This table holds calculated density of states near the Fermi level and mean nearest-neighbour distance for 13 crystals that contain silver. The method was r2SCAN, and the program VASP.

| crystal | DOS within 0.2 eV of the Fermi level (states/eV per atom) | mean nearest-neighbour distance (Å) |
|---|---|---|
| GaAgC (half-Heusler) | 0.168 | 2.3807 |
| Ag3W5 (C2/m) | 0.678 | 2.6373 |
| Al3Ag (P6_3/mmc) | 0.410 | 2.6389 |
| Cu5AgSn2 (Pmm2) | 0.239 | 2.6477 |
| Nb2Cu3Ag (P3m1) | 0.616 | 2.6707 |
| InCu2AgAu2 (I4mm) | 0.318 | 2.6802 |
| TiCu2AgW (I4mm) | 0.834 | 2.6871 |
| NiCu2Ag3Sn2 (Pmm2) | 0.337 | 2.7148 |
| CuAgAu2Sn2 (Immm) | 0.315 | 2.7484 |
| AgAu (P4/mmm) | 0.278 | 2.8854 |
| Ag2AuBi (P-6m2) | 0.321 | 2.9033 |
| InAg (WC type) | 0.274 | 2.9589 |
| Ag2Bi3 (P-3m1) | 0.425 | 3.0110 |

The density of states near the Fermi level ranges from 0.168 states/eV per atom for GaAgC to 0.834 states/eV per atom for TiCu2AgW. Within this set, the mean nearest-neighbour distance gives no clear indication of the density of states near the Fermi level.